Computed effective electron mass and band gap for a set of crystals that contain iodine

For 12 crystals that contain iodine, the effective electron mass and band gap given below were obtained from mBJ calculations performed with VASP 6.6.1. All structures used here were relaxed beforehand with r2SCAN. The mean atomic mass was obtained from the formula and not from the calculations.

| crystal | structure | electron mass (mₑ) | band gap (eV) | mean atomic mass (u) |
|---|---|---|---|---|
| Tl2SnI6 | Fm-3m | 0.215 | 0.4 | 143 |
| Rb2Au2I5Cl | Cm | 0.241 | 0.6 | 123 |
| Cs2PtI6 | Fm-3m | 0.542 | 1.1 | 136 |
| RbGeI3 | R3m | 0.280 | 1.1 | 108 |
| SnH5CI3N2 | Amm2 | 0.254 | 1.2 | 45 |
| TlGeI3 | R3m | 0.341 | 1.2 | 132 |
| CsKGe2I6 | R3m | 0.330 | 1.3 | 108 |
| KGeI3 | R3m | 0.346 | 1.3 | 98 |
| NaGeI3 | R3m | 0.286 | 1.4 | 95 |
| Cs2TeI3Cl3 | Fmm2 | 0.681 | 2.1 | 98 |
| CsIO3 | R3m | 0.646 | 4.0 | 62 |
| KMgNiIO6 | P312 | 1.335 | 4.0 | 34 |

The effective electron mass ranges from 0.215 mₑ for Tl2SnI6 to 1.335 mₑ for KMgNiIO6. The effective electron mass tends to be larger where the band gap is larger, although the trend is not strict. An exception is NaGeI3: its band gap (1.4 eV) is larger than that of Cs2PtI6 (1.1 eV), yet its effective electron mass (0.286 mₑ) is smaller than that of Cs2PtI6 (0.542 mₑ). Those 3 crystals that contain potassium show a mean effective electron mass of 0.670 mₑ, whereas the others show 0.387 mₑ.